Computed transverse speed of sound and electron mean free path at 300 K for a set of crystals of space group P3m1

For each of the 17 crystals of space group P3m1 below, the transverse speed of sound and electron mean free path at 300 K were calculated with PBEsol, using the unnamed plane-wave code.

| crystal | transverse speed of sound (km/s) | electron mean free path at 300 K (nm) |
|---|---|---|
| HfTiCN | 3.98 | 4 |
| Ti2NbCN2 | 5.55 | 4 |
| ZrNb2WN4 | 4.13 | 2 |
| In3NiPd | 2.34 | 18 |
| ZrTaCN | 3.94 | 11 |
| TaNbC | 3.30 | 15 |
| TaMo2CN2 | 4.42 | 6 |
| InNiAuSn | 1.84 | 12 |
| Zr2TaC2N | 4.41 | 4 |
| TiRuMo2N4 | 4.40 | 3 |
| HfMoPC | 3.56 | 4 |
| In2Cu2Au | 1.90 | 16 |
| TaWC | 3.26 | 11 |
| Ta3NbN2 | 3.05 | 7 |
| TiTa3Al2C2 | 3.61 | 9 |
| WMoB | 3.61 | 9 |
| V3Al2WC2 | 4.42 | 8 |

As a rule, though not always, a longer electron mean free path at 300 K comes with a lower transverse speed of sound. ZrTaCN does not follow this pattern: its electron mean free path at 300 K is longer than that of Ta3NbN2 (11 nm against 7 nm), yet its transverse speed of sound is higher (3.94 km/s against 3.05 km/s).

In terms of electron mean free path at 300 K, In3NiPd comes top with 18 nm and ZrNb2WN4 bottom with 2 nm. Crystals that contain indium, of which there are 3, have a mean electron mean free path at 300 K of 15 nm. The rest average 7 nm.

These calculations say nothing about whether every crystal listed can be made, and some of them exist only on paper.